Table of formation energy, maximum zone-centre phonon frequency without LO shift and minimum optical phonon frequency for crystals that contain arsenic

I used VASP with PBEsol to calculate the formation energy, maximum zone-centre phonon frequency without LO shift and minimum optical phonon frequency for 9 crystals that contain arsenic. The table gives the values I obtained.

| crystal | structure | formation energy (eV/atom) | max. phonon at Γ, no LO shift (cm⁻¹) | min. optical phonon at Γ (cm⁻¹) |
|---|---|---|---|---|
| Tl3AsO3 | R3m | −0.85 | 635.2 | 16.02 |
| Al3AsPN | Imm2 | −0.58 | 507.8 | 95.87 |
| Al2AsP | I-42d | −0.50 | 422.5 | 105.39 |
| Al3In2As3P2 | Imm2 | −0.35 | 404.8 | 50.15 |
| Ca2ZnAs2 | I4/mmm | −0.79 | 330.2 | 38.24 |
| SrFe2As2 | I4/mmm | −0.60 | 327.7 | 120.93 |
| CaMo2As2 | I4/mmm | −0.41 | 275.8 | 99.32 |
| Ga4Sb3As | Amm2 | −0.14 | 233.3 | 39.22 |
| MoAs2 | I4/mmm | −0.04 | 223.2 | 139.40 |

When I compared the maximum zone-centre phonon frequency without LO shift with the formation energy, a higher maximum zone-centre phonon frequency without LO shift was most of the time linked to a lower formation energy. An example that breaks the pattern is Al3AsPN compared with Ca2ZnAs2. Its maximum zone-centre phonon frequency without LO shift (507.8 cm⁻¹) is higher than that of Ca2ZnAs2 (330.2 cm⁻¹), and still its formation energy (−0.58 eV/atom) is higher than the −0.79 eV/atom of Ca2ZnAs2. Al2AsP is another exception: its maximum zone-centre phonon frequency without LO shift is higher than that of SrFe2As2 (422.5 cm⁻¹ against 327.7 cm⁻¹), but its formation energy is higher (−0.50 eV/atom against −0.60 eV/atom). The formation energy ranges from −0.85 eV/atom for Tl3AsO3 to −0.04 eV/atom for MoAs2.